For 10 crystals that contain tellurium, the table gives the volume per atom and density. These are calculated values, obtained with SevenNet-0 in SevenNet. Unlike the other columns, the mean atomic mass comes from the formula alone and needs no calculation.

| crystal | volume per atom (Å³) | mean atomic mass (u) | density (g/cm³) |
|---|---|---|---|
| Pb4Te3Se (Pmmm) | 34.113 | 161.3 | 7.85 |
| Pb3Te2Se (I4/mmm) | 33.697 | 159.3 | 7.85 |
| AgTe2Se (I4/mmm) | 26.869 | 110.5 | 6.83 |
| LaAgTe2 (R-3m) | 31.545 | 125.5 | 6.61 |
| Ga2CdTe4 (I-4) | 33.542 | 108.9 | 5.39 |
| ZnCdTeSe (R3m) | 29.676 | 96.1 | 5.38 |
| Cd7Te4Se2S (Cm) | 32.898 | 106.2 | 5.36 |
| Zn4TeSe2S (Pmm2) | 24.106 | 72.4 | 4.99 |
| TiTe (zinc blende) | 32.469 | 87.7 | 4.49 |
| Mg7HgTe2S6 (P3m1) | 26.171 | 51.1 | 3.25 |

The volume per atom spans a range from 24.106 Å³ for Zn4TeSe2S up to 34.113 Å³ for Pb4Te3Se, which mark the smallest and largest values in the set. Looking down the table, you will see that a higher mean atomic mass mostly comes with a larger volume per atom, although not in every case. TiTe runs against this trend. Its volume per atom is larger than that of AgTe2Se (32.469 Å³ against 26.869 Å³), yet its mean atomic mass is lower (87.7 u against 110.5 u).

Whether a crystal in this list can be made is a separate question that such calculations do not answer, and some exist only on paper.